**Computed shear modulus, transverse speed of sound, mean nearest-neighbour distance and bulk modulus for crystals of three elements**

The following table gives the shear modulus, transverse speed of sound, mean nearest-neighbour distance and bulk modulus for 9 crystals of three elements. Every entry is the result of a PET-OMat-S calculation performed with UPET.

```
crystal,structure,shear modulus (GPa),transverse speed of sound (km/s),mean nearest-neighbour distance (Å),bulk modulus (GPa)
CrMoSi2,P2_1,96,3.904,2.388,185
Cu4AgS4,P-3m1,14,1.635,2.283,80
Fe2CoNi,Cmcm,60,2.696,2.427,179
MnFe2Pd3,P2/m,66,2.642,2.630,133
MgHgSe2,P-4m2,15,1.659,2.641,43
Cr3Mo3Pb2,R32,40,1.910,2.606,117
Ti2VFe3,P-3m1,73,3.249,2.505,188
TiTaW2,P4mm,58,1.976,2.761,198
GeSnPb,Imm2,18,1.692,2.758,36
```

I find that bulk modulus and transverse speed of sound tend to rise together: where the bulk modulus is higher, the transverse speed of sound is usually higher as well. Consider Cu4AgS4 and GeSnPb. The bulk modulus is 80 GPa for Cu4AgS4 and 36 GPa for GeSnPb, so Cu4AgS4 has the higher bulk modulus. Its transverse speed of sound, however, is lower: 1.635 km/s, as against 1.692 km/s. Of the crystals in the table, TiTaW2 has the highest bulk modulus, 198 GPa, and GeSnPb the lowest, 36 GPa. I have separated the 3 crystals that contain iron from the rest. Their mean bulk modulus is 167 GPa, against 110 GPa for the others.